For 18 sheets that contain bismuth, the ionisation energy and minimum direct gap were calculated with rev-vdW-DF2 using Quantum ESPRESSO 7.5, and the results are given below.

| crystal | form | ionisation energy (eV) | minimum direct gap (eV) |
|---|---|---|---|
| SnBiSbTe4 | 2 layers | 5.003 | 0.45 |
| ZnBi2Te4 | single layer | 5.205 | 0.96 |
| PbBi2Se4 | single layer | 6.211 | 1.19 |
| Sn2BiSb3Te8 | single layer | 5.151 | 0.86 |
| GaBi2SbTe6 | 2 layers | 5.162 | 0.45 |
| BiSb5Te9 | single layer | 5.222 | 0.96 |
| Bi2Sb2Te5S | 2 layers | 5.143 | 0.49 |
| Bi2Se3 | single layer | 6.154 | 1.29 |
| PbBi2Te4 | parallel, Te over a deeper Te | 5.201 | 0.59 |
| Ge2Bi2Se5 | single layer | 5.729 | 0.86 |
| BiIO | 2 layers | 6.433 | 1.78 |
| GeBi2Te4 | parallel, Te over Bi | 5.128 | 0.75 |
| BiSbTeSe2 | single layer | 5.890 | 1.23 |
| Bi2Te3 | 3 layers | 5.178 | 0.47 |
| Ge2Bi3SbTe8 | single layer | 5.339 | 1.04 |
| Bi3SbTe6 | single layer | 5.433 | 1.13 |
| Bi2S3 | 3 layers | 6.234 | 0.67 |
| SrBiS2F | single layer | 5.403 | 0.85 |

The highest ionisation energy was found for BiIO, at 6.433 eV. The lowest ionisation energy belonged to SnBiSbTe4, at 5.003 eV. As a tendency, the minimum direct gap was larger for crystals with a higher ionisation energy.

One exception was Bi2S3: its ionisation energy was higher than that of Ge2Bi3SbTe8 (6.234 eV against 5.339 eV), yet its minimum direct gap was smaller (0.67 eV against 1.04 eV). The 12 crystals that contain tellurium had a mean ionisation energy of 5.255 eV, the others one of 6.027 eV.